I ran PBEsol calculations in Quantum ESPRESSO for 17 films with (0001) faces, and the table gives the mean nearest-neighbour distance and work function that came out of them.

```
crystal         crystal structure                    film  mean nearest-neighbour distance (Å)  work function (eV)
Ti2O3(0001)                  R-3c                   9.3 Å                                1.927               3.202
ZrCu2P2(0001)               P-3m1                  18.2 Å                                2.328               4.625
Fe2Ni(0001)             CdI2 type                   9.7 Å                                2.357               4.087
Al2Ni9Ge(0001)              P-3m1                  18.3 Å                                2.463               4.951
Ru(0001)                        –  8 Å, Ru at the surface                                2.567               5.131
Cu9Au2Pt(0001)              P-3m1                   6.4 Å                                2.567               5.075
NiPt2(0001)             CdI2 type                  12.9 Å                                2.575               5.536
NbSi2(0001)                P6_422                   6.6 Å                                2.579               4.146
Tc(0001)                      hcp                  13.2 Å                                2.586               4.808
W2Mo5(0001)                  R-3m                   6.3 Å                                2.602               3.989
Ti(0001)                   P6/mmm                   6.5 Å                                2.631               3.409
Rh(0001)                        –  9 Å, Rh at the surface                                2.643               5.391
Te(0001)                   P3_121                  10.0 Å                                2.814               4.398
Au(0001)                 P6_3/mmc                  12.0 Å                                2.865               5.390
MgAl2(0001)             CdI2 type                  14.3 Å                                2.920               4.165
SnBi(0001)                      –  8 Å, Sn at the surface                                2.959               4.338
Sc(0001)                      hcp                   5.1 Å                                3.008               3.422
```

As far as this table goes, the work function does not follow the mean nearest-neighbour distance in any recognisable way. In mean nearest-neighbour distance, Cu9Au2Pt(0001) and W2Mo5(0001) are nearly twins (2.567 Å and 2.602 Å). In work function they are not, with 5.075 eV for Cu9Au2Pt(0001) and 3.989 eV for W2Mo5(0001).